The table lists the maximum atomic spin moment and density of states near the Fermi level of 7 point defects in crystals that contain iron, calculated with PBE in VASP 6.6.1.

| crystal | crystal structure | defect | max. spin moment of an atom (μB) | DOS within 0.4 eV of the Fermi level (states/eV per atom) |
|---|---|---|---|---|
| Fe3P | I-4 | 25% S | 2.28 | 0.920 |
| Fe3Co5Pt2 | P4/mmm | Ni-doped, cell of 40 atoms | 2.76 | 0.889 |
| FeNi | R-3m | Fe-on-Ni antisite, cell of 32 atoms | 2.62 | 1.061 |
| Fe3Co2Ni | P4/mmm | 11.1% Pt | 2.80 | 0.939 |
| Fe9Co7 | Pm-3m | Al-doped, cell of 32 atoms | 2.76 | 0.669 |
| HfFe2 | cubic Laves | Hf vacancy, cell of 23 atoms | 1.97 | 0.900 |
| FePd | R-3m | 6.25% Ag | 2.93 | 0.966 |

The density of states near the Fermi level and the maximum atomic spin moment do not appear to be related in any consistent way here. Among the 3 crystals that contain cobalt, the maximum atomic spin moment averages 2.77 μB. Among the remaining crystals it averages 2.45 μB.